For 13 crystals of two elements I ran LDA calculations in SIESTA. The table shows the resulting Fermi velocity, transverse speed of sound and density.

| crystal | structure | mean Fermi velocity (×10⁵ m/s) | transverse speed of sound (km/s) | density (g/cm³) |
|---|---|---|---|---|
| PtPb2 | fluorite | 8.91 | 1.1 | 13.6 |
| Ga2Au | antifluorite | 11.54 | 1.3 | 10.1 |
| MgAu3 | Cu3Au type | 10.86 | 1.5 | 15.4 |
| Ga2Pd | antifluorite | 11.10 | 1.5 | 8.1 |
| IrSi2 | fluorite | 8.28 | 1.6 | 9.1 |
| HgSe | rock salt | 6.63 | 1.6 | 10.5 |
| SnS | NiAs type | 6.67 | 2.1 | 5.3 |
| Al2Pt | antifluorite | 9.99 | 2.2 | 8.2 |
| NbN | wurtzite | 3.35 | 2.6 | 7.0 |
| PdIr3 | Cu3Au type | 3.77 | 2.8 | 20.4 |
| Mg3Sn | Cu3Au type | 9.78 | 2.8 | 3.7 |
| Ni3Sn | Cu3Au type | 1.51 | 3.1 | 10.1 |
| VFe3 | Cu3Au type | 3.50 | 3.9 | 8.8 |

I get the highest transverse speed of sound for VFe3, 3.9 km/s, and the lowest transverse speed of sound for PtPb2, 1.1 km/s. Crystals with a higher transverse speed of sound mostly have a lower Fermi velocity, though not in every case. I'd point to Mg3Sn and HgSe as one exception. The transverse speed of sound is 2.8 km/s for Mg3Sn and 1.6 km/s for HgSe, while the Fermi velocity is 9.78 ×10⁵ m/s for Mg3Sn and 6.63 ×10⁵ m/s for HgSe, so the Fermi velocity of Mg3Sn is higher despite its higher transverse speed of sound.